All values in the table come from r2SCAN+D3(BJ) calculations in the unnamed code, and they cover the band gap and electronic permittivity of 6 crystals of space group I4_1/amd.

```
crystal  band gap (eV)  electronic relative permittivity
ZrSiO4           5.276                              3.87
ThGeO4           4.726                              3.72
NbBO4            3.151                              5.45
PaYO4            3.249                              5.01
ZrO2             4.505                              4.12
HfSiS4           2.063                              7.58
```

Of all the crystals here, ZrSiO4 has the largest band gap (5.276 eV) and HfSiS4 the smallest (2.063 eV). Crystals with a higher electronic permittivity mostly have a smaller band gap, though not in every case. ZrSiO4 and ThGeO4 go the other way. The electronic permittivity is 3.87 for ZrSiO4 and 3.72 for ThGeO4, so higher for ZrSiO4, but the band gap of ZrSiO4 is larger, 5.276 eV against 4.726 eV.